# Degree of spin polarisation near the Fermi level and maximum atomic spin moment of crystals that contain zirconium from calculation

For 7 crystals that contain zirconium, we calculated the degree of spin polarisation near the Fermi level and maximum atomic spin moment with r2SCAN, using the unnamed plane-wave code. The results are given below. Structural relaxation had been carried out with PBEsol before the present calculations. No calculation enters the mean atomic mass, which is fixed by the chemical formula.

| crystal | structure | degree of spin polarisation (%) | mean atomic mass (u) | max. spin moment of an atom (μB) |
|---|---|---|---|---|
| Sr2ZrRuO6 | I4/m | 100.00 | 46.4 | 1.129 |
| Sr2ZrRuO6 | P4/mmm | 99.99 | 46.4 | 1.124 |
| ZrTiCoSi2 | I-4m2 | 53.65 | 50.8 | 1.187 |
| ZrCrCN | P3m1 | 51.75 | 42.3 | 1.982 |
| ZrHfCo4Ni4 | Cmmm | 51.38 | 74.0 | 1.836 |
| Zr2Ti2VN5 | Imm2 | 11.17 | 39.9 | 1.399 |
| ZrTi3CrN5 | I4mm | 7.16 | 35.7 | 2.280 |

The degree of spin polarisation near the Fermi level mostly decreases as the maximum atomic spin moment increases. The trend does not hold for ZrCrCN and Zr2Ti2VN5. Although the maximum atomic spin moment of ZrCrCN is larger (1.982 μB compared with 1.399 μB), its degree of spin polarisation near the Fermi level is higher, at 51.75 % against 11.17 %.